### Mean nearest-neighbour distance and surface energy of films with (110) faces

The mean nearest-neighbour distance and surface energy of 13 films with (110) faces were calculated with MACE-MPA-0 in MACE 0.3.16 and are gathered in the table that follows.

<table>
<tr><th>crystal</th><th>crystal structure</th><th>film</th><th>mean nearest-neighbour distance (Å)</th><th>surface energy (J/m²)</th></tr>
<tr><td>CoNiCu2(110)</td><td>Pmmm</td><td>4.1 Å</td><td>2.3905</td><td>1.6</td></tr>
<tr><td>HfW(110)</td><td>CsCl type</td><td>9.3 Å</td><td>2.7767</td><td>2.2</td></tr>
<tr><td>CsI(110)</td><td>rock salt</td><td>8.3 Å</td><td>3.8676</td><td>0.2</td></tr>
<tr><td>FeNi(110)</td><td>P4/nmm</td><td>5.3 Å</td><td>2.4689</td><td>2.4</td></tr>
<tr><td>TiNb(110)</td><td>I4_1/amd</td><td>9.1 Å</td><td>2.7129</td><td>1.7</td></tr>
<tr><td>InCuSe2(110)</td><td>I-42d</td><td>6.1 Å</td><td>2.4446</td><td>0.3</td></tr>
<tr><td>Ni(110)</td><td>fcc</td><td>6.1 Å</td><td>2.3678</td><td>3.0</td></tr>
<tr><td>Ga2Cu(110)</td><td>antifluorite</td><td>4.1 Å</td><td>2.5431</td><td>0.7</td></tr>
<tr><td>FeCo(110)</td><td>CsCl type</td><td>12.1 Å</td><td>2.4394</td><td>2.4</td></tr>
<tr><td>FeCoNi2(110)</td><td>Pmmm</td><td>4.0 Å</td><td>2.4301</td><td>1.9</td></tr>
<tr><td>IrRu(110)</td><td>P4/mmm</td><td>5.7 Å</td><td>2.6578</td><td>3.0</td></tr>
<tr><td>W(110)</td><td>bcc</td><td>17.9 Å</td><td>2.7309</td><td>3.3</td></tr>
<tr><td>Ti3Pb2O8(110)</td><td>C2/m</td><td>10.6 Å</td><td>1.9576</td><td>0.4</td></tr>
</table>

Plotted against each other, the surface energy and the mean nearest-neighbour distance of these crystals scatter without a clear trend. Averaged over the 3 crystals that contain copper, the surface energy is 0.9 J/m², against 2.0 J/m² for the rest. The highest surface energy in the set belongs to W(110) (3.3 J/m²), and the lowest belongs to CsI(110) (0.2 J/m²).